# Point defects in crystals that contain nitrogen: gap between filled and empty levels and maximum atomic spin moment

We consider 10 point defects in crystals that contain nitrogen. Their gap between filled and empty levels and maximum atomic spin moment were calculated with VASP at the PBE level and are listed below.

| crystal | crystal structure | defect | gap between filled and empty levels (eV) | max. spin moment of an atom (μB) |
|---|---|---|---|---|
| ScN | zinc blende | Li interstitial, cell of 33 atoms | 0.00 | 0.042 |
| Si5GeN8 | Pm | Bi-doped, cell of 42 atoms | 0.16 | 0.175 |
| Li16Nb2N8O | R-3 | Li vacancy (next to 5 Li and 4 N), cell of 26 atoms | 0.00 | 0.179 |
| YScInN3 | Pmmm | Y interstitial, cell of 25 atoms | 0.00 | 0.183 |
| TaNO | P2_1/c | P-doped, cell of 24 atoms | 0.29 | 0.252 |
| Ti3Sn3N8 | P-6 | 6.25% C | 0.48 | 0.277 |
| Ga2In2AsPN2 | Pm | In vacancy (site 1 of 4), cell of 23 atoms | 0.00 | 0.282 |
| ScAlN2 | Cm | 8.33% Sr | 0.15 | 0.367 |
| Sn3N4 | Fd-3m | Sn vacancy (6-fold site), cell of 27 atoms | 0.00 | 0.406 |
| GaInN2 | Cm | Fe-doped, cell of 36 atoms | 0.00 | 3.686 |

Knowing the gap between filled and empty levels of a crystal in this table does not allow a reliable estimate of its maximum atomic spin moment. Of the crystals listed, Fe-doped GaInN2 has the largest maximum atomic spin moment, 3.686 μB, and the Li interstitial in ScN the smallest, 0.042 μB.